Table of work function, surface energy and mean nearest-neighbour distance for films with (100) faces

Calculations with r2SCAN in the unnamed code give the work function, surface energy and mean nearest-neighbour distance of the 14 films with (100) faces listed below.

| crystal | crystal structure | film | work function (eV) | surface energy (J/m²) | mean nearest-neighbour distance (Å) |
|---|---|---|---|---|---|
| AlIn6(100) | C2/m | 5.8 Å | 4.05 | 0.4 | 3.06 |
| Sc5GeTe4(100) | I4/m | 13.7 Å | 3.19 | 0.8 | 2.76 |
| BaPdSiGe2(100) | I4mm | 6.8 Å | 3.61 | 0.8 | 2.68 |
| NiAg2Sn(100) | Pmn2_1 | 4.6 Å | 4.33 | 0.8 | 2.65 |
| Y2Ni2Ge(100) | Immm | 8.2 Å | 3.46 | 1.4 | 2.56 |
| InNiAg(100) | I4mm | 9.4 Å | 4.25 | 1.0 | 2.56 |
| LaRhSi3(100) | I4mm | 10.6 Å | 3.85 | 1.2 | 2.52 |
| LaNi2Ge2(100) | I4/mmm | 8.3 Å | 3.96 | 1.3 | 2.45 |
| AlCoAg(100) | I4mm | 4.3 Å | 3.96 | 1.9 | 2.45 |
| Ru2Si(100) | Pnma | 5.2 Å | 4.35 | 2.5 | 2.43 |
| TaNb3S8(100) | Cmmm | 12.7 Å | 5.07 | 0.4 | 2.38 |
| FeAs2(100) | Pnnm | 5.2 Å | 5.18 | 1.4 | 2.35 |
| RuB2(100) | Pmmn | 14.2 Å | 5.04 | 2.7 | 1.91 |
| LuNi2B2C(100) | I4/mmm | 6.9 Å | 4.28 | 2.5 | 1.81 |

As a rule, though not without exceptions, a higher surface energy goes with a smaller mean nearest-neighbour distance in this table. Y2Ni2Ge(100) and TaNb3S8(100) go against the tendency. With 1.4 J/m² against 0.4 J/m², the surface energy of Y2Ni2Ge(100) is higher, while its mean nearest-neighbour distance, 2.56 Å, is larger than that of TaNb3S8(100), 2.38 Å. The mean nearest-neighbour distance ranges from 1.81 Å for LuNi2B2C(100) to 3.06 Å for AlIn6(100).